This entry lists 10 films with (11-20) faces together with their surface energy and mean nearest-neighbour distance, which I obtained from PET-MAD-S 1.6 calculations in UPET 0.3.1.

```
crystal         crystal structure    film  surface energy (J/m²)  mean nearest-neighbour distance (Å)
SrAlGa(11-20)               P-6m2  10.9 Å                  1.119                                 2.81
GaInAsP(11-20)                R3m   6.2 Å                  0.734                                 2.41
SiC2(11-20)                 P-3m1   4.4 Å                  2.133                                 1.56
Ca2NCl(11-20)                R-3m   7.2 Å                  1.008                                 2.40
VN(11-20)                P6_3/mmc   5.5 Å                  3.038                                 1.92
Al2O3(11-20)                  R3m   9.0 Å                  1.706                                 1.79
Cd2SeS(11-20)                P3m1   6.3 Å                  0.396                                 2.52
HfMoN2(11-20)               P-6m2   3.6 Å                  1.617                                 2.02
YSi2(11-20)                P6/mmm   6.1 Å                  0.755                                 2.58
Sn2PbS3(11-20)              P-3m1   8.2 Å                  0.135                                 2.65
```

In this set the surface energy is lowest for Sn2PbS3(11-20) (0.135 J/m²) and highest for VN(11-20) (3.038 J/m²). Crystals with a higher surface energy mostly have a smaller mean nearest-neighbour distance, though not without exceptions. Compare SrAlGa(11-20) with GaInAsP(11-20): the first has the higher surface energy (1.119 J/m² against 0.734 J/m²) and still the larger mean nearest-neighbour distance (2.81 Å against 2.41 Å). I get a mean surface energy of 1.888 J/m² for the 3 crystals that contain nitrogen and 0.997 J/m² for the remaining ones.